Point defects in crystals that contain niobium: calculated change in volume per atom, density of states near the Fermi level and distance to the site's neighbours

The table lists the change in volume per atom, density of states near the Fermi level and distance to the site's neighbours of 6 point defects in crystals that contain niobium. All values were calculated with HSE06 in the unnamed plane-wave code.

```
crystal  crystal structure                      defect  change in volume (%)  DOS within 0.4 eV of the Fermi level (states/eV per atom)  mean distance to neighbours (Å)
Nb4N5                 I4/m                        5% P                 2.932                                                        0.2                            2.304
NbAu2               P6/mmm  Ti-doped, cell of 27 atoms                -0.207                                                        0.3                            2.976
Nb4Al3              P6/mmm  Mo-doped, cell of 28 atoms                -0.800                                                        0.6                            3.024
Nb3Si                Pm-3n  Sn-doped, cell of 32 atoms                 1.674                                                        0.9                            2.943
NbRu3           Cu3Au type                    11.1% Zr                 0.587                                                        0.9                            2.775
Nb                     bcc  Lu-doped, cell of 32 atoms                 1.454                                                        1.2                            2.967
```

Of the crystals listed, Mo-doped Nb4Al3 has the largest distance to the site's neighbours, at 3.024 Å. The smallest distance to the site's neighbours belongs to Nb4N5 with 5% P, at 2.304 Å. The data show a tendency for the change in volume per atom and the distance to the site's neighbours to move in opposite directions. A crystal with a larger change in volume per atom mostly has a smaller distance to the site's neighbours. Sn-doped Nb3Si runs against this tendency when compared with NbRu3 with 11.1% Zr. Its change in volume per atom is larger, with 1.674 % as opposed to 0.587 %. Its distance to the site's neighbours, however, is larger, with 2.943 Å as opposed to 2.775 Å.